## Calculated maximum atomic spin moment and gap between filled and empty levels for point defects in crystals that contain nitrogen

The table lists maximum atomic spin moment and gap between filled and empty levels for 18 point defects in crystals that contain nitrogen, all calculated with HSE03 in VASP. For the structures, a prior r2SCAN relaxation was used.

| crystal | crystal structure | defect | max. spin moment of an atom (μB) | gap between filled and empty levels (eV) |
|---|---|---|---|---|
| Sc2GaIn2N5 | Cm | C-doped, cell of 30 atoms | 0.28 | 0.628 |
| Si3N4 | I-43d | Al-doped, cell of 28 atoms | 0.08 | 0.000 |
| AlIn2N3 | Cm | In vacancy (site 3 of 4), cell of 35 atoms | 0.50 | 0.449 |
| SiGe5N8 | Pm | Ge vacancy (site 3 of 5), cell of 27 atoms | 0.62 | 0.232 |
| AlGaB4N6 | Pm | Zn-doped, cell of 24 atoms | 0.31 | 0.095 |
| Al2GaInN4 | P-42m | Ti-doped, cell of 32 atoms | 0.89 | 0.696 |
| Hf3N4 | I-43d | N interstitial, cell of 29 atoms | 0.27 | 0.000 |
| Al5InN6 | R3 | Al vacancy (site 1 of 3), cell of 23 atoms | 0.54 | 0.241 |
| Al3B4N7 | R3m | 4.76% C | 0.33 | 0.885 |
| Mg2AlIN2 | I-4m2 | I vacancy, cell of 29 atoms | 0.02 | 0.471 |
| YN | P6_3/mmc | C-doped, cell of 48 atoms | 0.32 | 0.906 |
| Si3Ge3N8 | Pm | Sb-doped, cell of 28 atoms | 0.22 | 0.709 |
| Sc2InN3 | P-3m1 | In vacancy, cell of 47 atoms | 0.12 | 0.000 |
| Al2GaB3N6 | P3m1 | Si-doped, cell of 48 atoms | 0.12 | 0.774 |
| ScInN2 | Amm2 | Sc vacancy (site 2 of 3), cell of 23 atoms | 0.37 | 0.000 |
| CaLiN | Pnma | Ca vacancy, cell of 23 atoms | 0.49 | 0.162 |
| Sc2AlInN4 | Pmm2 | In vacancy, cell of 31 atoms | 0.35 | 0.000 |
| LiSi2N3 | Cmc2_1 | H interstitial, cell of 37 atoms | 0.06 | 1.713 |

Across these crystals, maximum atomic spin moment and gap between filled and empty levels do not follow each other in any evident way.